Table of surface energy, band gap and mean nearest-neighbour distance for films with (100) faces that contain sulfur

The following table contains the calculated surface energy, band gap and mean nearest-neighbour distance for 17 films with (100) faces that contain sulfur. All values were obtained with PBE in GPAW.

| crystal | crystal structure | film | surface energy (J/m²) | band gap (eV) | mean nearest-neighbour distance (Å) |
|---|---|---|---|---|---|
| VS(100) | Pnma | 11.7 Å | 1.004 | 0.0 | 2.3216 |
| PdSeS(100) | Pca2_1 | 5.8 Å | 0.214 | 0.7 | 2.2849 |
| CsRbGa2S4(100) | C2 | 7.1 Å | 0.116 | 2.9 | 2.5771 |
| CeAsS(100) | P4/nmm | 3.9 Å | 0.660 | 0.0 | 2.6538 |
| Zn3Te2S(100) | I-4m2 | 4.2 Å | 0.195 | 1.8 | 2.4374 |
| Pb6SeS5(100) | C2/m | 6.4 Å | 0.566 | 0.0 | 2.9122 |
| CdBiS2Br(100) | C2/m | 19.9 Å | 0.309 | 0.8 | 2.6278 |
| Pb5Se4S(100) | Immm | 6.5 Å | 0.470 | 0.0 | 2.9857 |
| CuS2(100) | Pnnm | 11.8 Å | 0.400 | 0.0 | 2.1552 |
| Pb2SeS(100) | Pmmn | 4.3 Å | 0.167 | 1.7 | 2.7498 |
| Mn2HgS3(100) | Imm2 | 4.1 Å | 0.313 | 0.2 | 2.3705 |
| In2TeS(100) | Pmn2_1 | 6.4 Å | 0.288 | 0.5 | 2.6332 |
| K2S3(100) | Cmc2_1 | 3.7 Å | 0.251 | 1.8 | 2.4743 |
| TlBiSeS(100) | C2/m | 15.1 Å | 0.125 | 0.8 | 2.9116 |
| Ti4CS(100) | I-4m2 | 8.9 Å | 1.084 | 0.0 | 2.1354 |
| BaZrS3(100) | Pnma | 10.8 Å | 0.497 | 1.0 | 2.6100 |
| CdSO4(100) | Pmn2_1 | 13.2 Å | 0.314 | 2.7 | 1.6221 |

- When the crystals were compared pairwise, the one with the larger band gap usually had the lower surface energy.
- The trend was broken by CdSO4(100) and TlBiSeS(100): although the band gap was larger for CdSO4(100) (2.7 eV) than for TlBiSeS(100) (0.8 eV), the surface energy of CdSO4(100) was higher, at 0.314 J/m² against 0.125 J/m².
- Of the crystals in the table, Ti4CS(100) had the highest surface energy (1.084 J/m²) and CsRbGa2S4(100) the lowest surface energy (0.116 J/m²).